The table that follows gives calculated values of distance to the site's neighbours and change in volume per atom for 16 point defects in crystals that contain cadmium. All calculations were run in VASP with PBE.

```
crystal,crystal structure,defect,mean distance to neighbours (Å),change in volume (%)
Mn3CdSe4,P3m1,"25% Bi, +2.4% biaxial strain in the (0001) plane",2.812,5.2
Zn3Cd3Se2S4,P3m1,"Cu-doped, cell of 36 atoms",2.384,-0.7
Mg2Cd4Se3S3,P-3m1,"I-doped, cell of 36 atoms",3.017,3.4
ZnCd2TeSe2,P3m1,25% Bi,2.964,4.1
Zn5CdO6,P3m1,"Li-doped, cell of 36 atoms",2.033,-0.8
BaCd2As2,P-3m1,25% Al,2.710,-1.5
Mg2Zn2CdO5,R3m,25% Mn,2.021,0.8
CdS,R3m,14.3% N,2.376,-5.0
Zn3CdO4,P-4m2,"In-doped, cell of 32 atoms",2.123,0.4
Zn2CdS3,P3m1,8.33% As,2.497,1.1
CdTe,zinc blende,"Sb-doped, cell of 32 atoms",2.787,-0.2
Zn2Cd5HgSe8,P3m1,20% Sb,2.944,0.8
MgCd3S4,P-43m,"Br-doped, cell of 32 atoms",2.875,2.8
ZnCdSeS,P3m1,"Cl-doped, cell of 32 atoms",2.726,1.9
MgCdTeS,P3m1,"Cu-doped, +1% biaxial strain in the (0001) plane, cell of 36 atoms",2.537,-0.4
Cd4SiSnO8,F-43m,25% Al,2.058,-5.3
```

Within this set, I-doped Mg2Cd4Se3S3 shows the largest distance to the site's neighbours and Mg2Zn2CdO5 with 25% Mn the smallest. The table shows a general tendency for the change in volume per atom to rise with the distance to the site's neighbours, even if individual crystals depart from it. The tendency is not without exceptions. Thus BaCd2As2 with 25% Al has a larger distance to the site's neighbours than Mg2Zn2CdO5 with 25% Mn (2.710 Å against 2.021 Å), yet its change in volume per atom is smaller: -1.5 % compared with 0.8 %. Despite an almost equal distance to the site's neighbours, 2.812 Å for Mn3CdSe4 with 25% Bi and 2.787 Å for Sb-doped CdTe, the two crystals show a distinctly different change in volume per atom: 5.2 % and -0.2 %, respectively.